Calculated ionisation energy and electron affinity for films with (11-20) faces

Here we have 9 films with (11-20) faces, and for each one the ionisation energy and electron affinity were calculated with PBE+D3(BJ), using CP2K.

```
crystal          crystal structure                    film  ionisation energy (eV)  electron affinity (eV)
InN(11-20)                wurtzite                   5.4 Å                     5.3                    4.88
GeSn3(11-20)                  P3m1         9.1 Å, H-capped                     4.8                    3.99
ZnCdSeS(11-20)                 R3m                   6.1 Å                     5.8                    3.97
CaCd2P2(11-20)               P-3m1                   4.3 Å                     4.7                    3.55
RbLuSe2(11-20)                R-3m                   6.2 Å                     3.9                    2.43
Sr4BrN2F(11-20)                  –  8 Å, Br at the surface                     2.7                    1.89
Sr4N2ClF(11-20)                  –  8 Å, Cl at the surface                     2.4                    1.61
NaLaO2(11-20)                 R-3m                   5.4 Å                     3.3                    1.59
Sr4HN2F(11-20)                   –   8 Å, H at the surface                     2.2                    1.18
```

- The electron affinity and the ionisation energy go the same way on the whole, in that the larger the one, the higher the other, as a rule rather than without fail.
- The tendency does not hold for every pair. InN(11-20) has the larger electron affinity (4.88 eV against 3.97 eV for ZnCdSeS(11-20)), yet its ionisation energy of 5.3 eV is lower than that of ZnCdSeS(11-20), at 5.8 eV.
- InN(11-20) comes out with the largest electron affinity in the table, 4.88 eV, while Sr4HN2F(11-20) has the smallest, 1.18 eV.